## Calculated values of substitution energy, distance to the site's neighbours and change in volume per atom for antimony-doped crystals

Using PET-OMat-S in UPET 0.3.1, we calculated the substitution energy, distance to the site's neighbours and change in volume per atom of 16 antimony-doped crystals, which the table below summarizes.

```
crystal     crystal structure                                                                defect  substitution energy (eV)  mean distance to neighbours (Å)  change in volume (%)
LiFeP                  P4/nmm                                            Sb-doped, cell of 24 atoms                       1.8                           2.4946                   3.9
MgZnO2                   R-3m  Sb-doped, −1.6% biaxial strain in the (0001) plane, cell of 28 atoms                       7.5                           2.2883                   3.8
InPt5Si                P4/mmm                                            Sb-doped, cell of 28 atoms                       1.8                           2.6156                   2.7
TiTaCN                    R3m                                            Sb-doped, cell of 28 atoms                       6.3                           2.3039                   2.4
V2Si3C5                  P3m1                                            Sb-doped, cell of 40 atoms                       3.2                           2.0938                   2.3
TiSi4C5                   R3m                                            Sb-doped, cell of 40 atoms                       2.8                           2.0882                   2.2
Ta2NbN3                 P-62c                                            Sb-doped, cell of 36 atoms                       6.1                           2.3595                   2.2
Si2Ge                      Cm                                            Sb-doped, cell of 24 atoms                       0.9                           2.5961                   2.1
SiGe                    P-6m2                                            Sb-doped, cell of 36 atoms                       0.6                           2.6335                   1.8
Si7Ge                   I-42m                                            Sb-doped, cell of 32 atoms                       0.9                           2.5852                   1.8
CdHg4TeSe4               Imm2                                            Sb-doped, cell of 30 atoms                       0.7                           2.8110                   1.7
Si9Ge5                    R3m                                            Sb-doped, cell of 42 atoms                       0.8                           2.6125                   1.2
InAs              zinc blende                                            Sb-doped, cell of 32 atoms                       1.3                           2.7682                   1.2
Pd                        fcc                                            Sb-doped, cell of 27 atoms                      −2.0                           2.8007                   1.0
InCo3SnS2                R-3m                                            Sb-doped, cell of 28 atoms                       0.4                           2.6530                  −0.2
Te5Se4                     P1                                            Sb-doped, cell of 36 atoms                       0.2                           2.9415                  −1.2
```

The change in volume per atom mostly increases together with the substitution energy. Compared with Sb-doped LiFeP, Sb-doped Ta2NbN3 has a higher substitution energy (6.1 eV against 1.8 eV) but a smaller change in volume per atom (2.2 % against 3.9 %), contrary to the trend. Values of the change in volume per atom lie between −1.2 %, for Sb-doped Te5Se4, and 3.9 %, for Sb-doped LiFeP.

The defects carry no charge, and their energies assume exchange of atoms with the pure elements.